## Table of work function and net spin moment per atom for films that contain chromium

This table holds calculated work function and net spin moment per atom for 8 films that contain chromium. The method was r2SCAN, run in the unnamed code. Relaxation of the structures was done first, with PBE.

| crystal | crystal structure | film | work function (eV) | net moment per atom (μB) |
|---|---|---|---|---|
| Li2CrO3(010) | Cc | 12.7 Å | 5.338 | 0.3 |
| Cr2NiTe4(001) | C2/m | 11.9 Å | 4.774 | 1.0 |
| Cr2Ni5Mo3Si5(110) | – | 10 Å, Cr at the surface | 4.612 | 0.7 |
| CrAs(010) | Pnma | 5.4 Å | 4.716 | 1.5 |
| CrAgTe2(11-20) | R3m | 4.1 Å | 5.072 | 0.8 |
| CrSb2(010) | Pnnm | 6.9 Å | 4.856 | 1.2 |
| NbCrP(001) | Pnma | 3.7 Å | 4.053 | 0.3 |
| MnCr2Te6(001) | – | 8 Å, Cr at the surface | 5.089 | 0.8 |

Here the net spin moment per atom does not follow the work function in any clear pattern. In work function, Li2CrO3(010) leads the table with 5.338 eV. NbCrP(001) comes last with 4.053 eV.